**Results of a calculation of minimum optical phonon frequency, elastic constant C33, volume per atom and elastic constant C12 for crystals that contain copper**

The table below lists the minimum optical phonon frequency, elastic constant C33, volume per atom and elastic constant C12 of 10 crystals that contain copper, all of which were calculated with PET-OMat-S in UPET.

| crystal | min. optical phonon at Γ (cm⁻¹) | C33 (GPa) | volume per atom (Å³) | C12 (GPa) |
|---|---|---|---|---|
| Cu4Ag3Pt (R3m) | 29.1 | 192 | 14.64 | 103.3 |
| Co2Cu (CdI2 type) | 103.6 | 319 | 11.17 | 125.9 |
| TiNbCu (P4/nmm) | 89.2 | 215 | 15.73 | 123.8 |
| MnGaCu2Te4 (I-4) | 52.8 | 60 | 27.89 | 42.1 |
| TiAlInCu (P4mm) | 96.5 | 147 | 16.39 | 65.5 |
| CuCl (wurtzite) | 33.8 | 78 | 19.71 | 42.1 |
| CuAgIr (P3m1) | 65.3 | 263 | 14.63 | 137.4 |
| CoCu2Ag (R-3m) | 59.4 | 211 | 13.23 | 110.9 |
| Al4CuRh (I422) | 126.5 | 146 | 15.39 | 127.9 |
| CuAgN (P6_3/mmc) | 37.6 | 106 | 13.05 | 272.2 |

With volume per atom values of 13.23 Å³ and 13.05 Å³, CoCu2Ag and CuAgN are nearly equal in this respect, while their elastic constant C12 values, 110.9 GPa and 272.2 GPa, are clearly apart. On the whole, the elastic constant C12 is lower where the volume per atom is larger, even if not every pair of crystals follows this pattern. Not all crystals follow the trend, as Al4CuRh and CoCu2Ag show. The volume per atom is larger for Al4CuRh (15.39 Å³ versus 13.23 Å³), but the elastic constant C12 of Al4CuRh, 127.9 GPa, is higher than that of CoCu2Ag, 110.9 GPa. The mean elastic constant C12 amounts to 155.9 GPa among the 4 crystals that contain silver and to 87.9 GPa among the remaining ones.